I have now computed band gaps for 9 crystals that contain nitrogen with HSEsol, running VASP 6.6.1, and the results are collected in the following table. All structures were relaxed beforehand with PBEsol, and I kept them fixed for the calculations reported here. The column of mean atomic mass is derived from the formula of each crystal rather than calculated.

```
crystal      structure  band gap (eV)  mean atomic mass (u)
ScBN2             P3m1          3.063                    21
BaSrH3NO6          P-6          4.452                    28
GaIn2N3           Immm          1.375                    57
Hf4NbCrN6        P-3m1          0.000                    79
Sc6InBiN8         C2/m          0.000                    44
TiSiGe2N4O2         P1          4.174                    31
Ga3SbN2         P6_3mc          0.000                    60
TiGeN2O           P2_1          3.883                    33
Ge2N2O          Cmc2_1          4.348                    38
```

I see a general tendency for a higher mean atomic mass to go with a smaller band gap. The trend does not hold for Ge2N2O and ScBN2. Although the mean atomic mass of Ge2N2O is higher (38 u compared with 21 u), its band gap of 4.348 eV is larger than the 3.063 eV of ScBN2. I split the table: the mean band gap is 4.214 eV for the 4 crystals that contain oxygen and 0.888 eV for the remaining ones.